## Minimum optical phonon frequency, mean nearest-neighbour distance, elastic constant C33 and bulk modulus of crystals of space group R-3c

For 8 crystals of space group R-3c, the minimum optical phonon frequency, mean nearest-neighbour distance, elastic constant C33 and bulk modulus were calculated with MACE-MPA-0 using MACE. The results are given in the table.

| crystal | min. optical phonon at Γ (cm⁻¹) | mean nearest-neighbour distance (Å) | C33 (GPa) | bulk modulus (GPa) |
|---|---|---|---|---|
| Al5Cu | 49 | 2.7675 | 103.7 | 80.7 |
| Al5Co | -26 | 2.7119 | 147.0 | 106.5 |
| In2S3 | 57 | 2.5781 | 109.6 | 77.2 |
| Cu5W | 58 | 2.5779 | 268.5 | 182.7 |
| AlGaSe3 | -72 | 2.4272 | 62.0 | 50.1 |
| Sr3CaPtO6 | 97 | 2.2361 | 220.9 | 99.0 |
| CdGeO3 | 36 | 1.9959 | 288.6 | 177.2 |
| ScBO3 | 172 | 1.5390 | 177.0 | 150.4 |

The highest bulk modulus in the table is found for Cu5W, with 182.7 GPa. The lowest bulk modulus is that of AlGaSe3, with 50.1 GPa. A higher elastic constant C33 is mostly accompanied by a higher bulk modulus in this table. One deviation concerns In2S3 and Al5Cu: with 109.6 GPa against 103.7 GPa, In2S3 has the higher elastic constant C33, yet its bulk modulus, 77.2 GPa, is lower than the 80.7 GPa of Al5Cu. The 3 crystals that contain aluminium have a mean bulk modulus of 79.1 GPa, compared with 137.3 GPa for the others.

Frequencies are reported such that imaginary values carry a negative sign. Any negative entry therefore implies that the corresponding structure is unstable as given.